# Computed distance to the site's neighbours and change in volume per atom for point defects in crystals that contain zinc

This table gives calculated distance to the site's neighbours and change in volume per atom for 10 point defects in crystals that contain zinc. The calculations used PET-MAD-S 1.6 and were run in UPET.

```
crystal	crystal structure	defect	mean distance to neighbours (Å)	change in volume (%)
Zn3Hg3Se2S4	P3m1	Br-doped, cell of 36 atoms	2.944	0.979
Zn8Ag5	I-43m	Cd-doped, cell of 26 atoms	2.906	1.583
Ta4Zn5	I4/mmm	6.67% Ag	2.887	0.812
CdZnS2	P3m1	12.5% I	2.836	6.781
ZnSnAs2	I-42d	Pb-doped, cell of 32 atoms	2.708	0.610
ZnGeSb2	I-42d	Sn-doped, cell of 32 atoms	2.624	0.009
Zn4Te3S	P-43m	12.5% Cu	2.512	-1.647
Zn2Si2As3P	C2	Ga-doped, cell of 48 atoms	2.409	0.433
ZnSnTeC	I2_12_12_1	25% Sb, −1% biaxial strain in the (001) plane	2.188	0.532
MgZn3CdO5	R3m	Sn-doped, cell of 40 atoms	2.149	0.287
```

At 2.944 Å, Br-doped Zn3Hg3Se2S4 has the largest distance to the site's neighbours in the table, and Sn-doped MgZn3CdO5, at 2.149 Å, has the smallest. As a rule, though with some exceptions, the change in volume per atom is larger for crystals whose distance to the site's neighbours is larger. Compared with ZnSnTeC with 25% Sb, Sn-doped ZnGeSb2 has a larger distance to the site's neighbours (2.624 Å versus 2.188 Å) but a smaller change in volume per atom (0.009 % versus 0.532 %), contrary to the general pattern. Similarly, Br-doped Zn3Hg3Se2S4 has a larger distance to the site's neighbours than CdZnS2 with 12.5% I (2.944 Å and 2.836 Å, respectively), whereas its change in volume per atom is smaller, at 0.979 % against 6.781 % for CdZnS2 with 12.5% I.